For each of 10 crystals of space group P2/m, the table shows the band gap, effective electron mass and formation energy. These figures were computed with PBEsol, using VASP.

| crystal | band gap (eV) | electron mass (mₑ) | formation energy (eV/atom) |
|---|---|---|---|
| Bi4S3O3 | 0.334 | 0.24 | -0.614 |
| RbYMg4As4 | 0.702 | 0.33 | -0.761 |
| YAl2GaN4 | 0.757 | 0.27 | -1.045 |
| GaIn3Cu4O8 | 0.383 | 0.47 | -1.219 |
| GaInCu2O4 | 0.549 | 0.47 | -1.269 |
| ScIn3Cu4O8 | 0.633 | 0.51 | -1.489 |
| Ti3SiO8 | 1.473 | 0.94 | -3.031 |
| Zr3SiO8 | 2.603 | 0.68 | -3.211 |
| Hf3SiO8 | 2.914 | 0.61 | -3.327 |
| LuYF6 | 6.820 | 0.55 | -4.147 |

At one end of the effective electron mass column stands Ti3SiO8 with 0.94 mₑ. At the other end stands Bi4S3O3 with 0.24 mₑ. The effective electron mass mostly runs against the formation energy. A higher formation energy usually comes with a smaller effective electron mass. Not every crystal fits. Ti3SiO8 has the higher formation energy (-3.031 eV/atom, against -4.147 eV/atom for LuYF6) but the larger effective electron mass (0.94 mₑ, against 0.55 mₑ). Consider Ti3SiO8 0.94 mₑ, Zr3SiO8 0.68 mₑ, Hf3SiO8 0.61 mₑ. Each step down the group brings a fall in the effective electron mass. Taken as a group, the 3 crystals that contain silicon have a mean effective electron mass of 0.74 mₑ. The remaining crystals have a mean of 0.41 mₑ.